# Data brief: maximum atomic spin moment and gap between filled and empty levels of point defects in crystals that contain indium

The table lists the maximum atomic spin moment and gap between filled and empty levels of 8 point defects in crystals that contain indium, calculated with LAK in VASP. All structures were relaxed with PBEsol before these calculations.

```
crystal        crystal structure                                      defect  max. spin moment of an atom (μB)  gap between filled and empty levels (eV)
ZnIn2S4                   spinel         Zn-on-In antisite, cell of 28 atoms                             0.090                                      0.00
Sc2InN3                     C2/m                                      25% Pb                             0.181                                      0.23
Y3ScAl4In4N12               P3m1                   C-doped, cell of 24 atoms                             0.262                                      0.00
AlGa2InO6                     R3                Al vacancy, cell of 39 atoms                             0.345                                      0.00
InGaZnO4                     R3m                In vacancy, cell of 27 atoms                             0.485                                      0.00
Ga2InN3                    I-4m2                Ga vacancy, cell of 29 atoms                             0.561                                      0.36
GaIn3N4                     P3m1  In vacancy (site 1 of 3), cell of 31 atoms                             0.564                                      0.49
Al2GaInO6                     R3                                     16.7% N                             0.576                                      1.41
```

The gap between filled and empty levels and the maximum atomic spin moment broadly move together: crystals with a larger gap between filled and empty levels generally have a larger maximum atomic spin moment. Sc2InN3 with 25% Pb and the In vacancy in InGaZnO4 run against this: Sc2InN3 with 25% Pb has the larger gap between filled and empty levels (0.23 eV against 0.00 eV), yet its maximum atomic spin moment is smaller, 0.181 μB against 0.485 μB.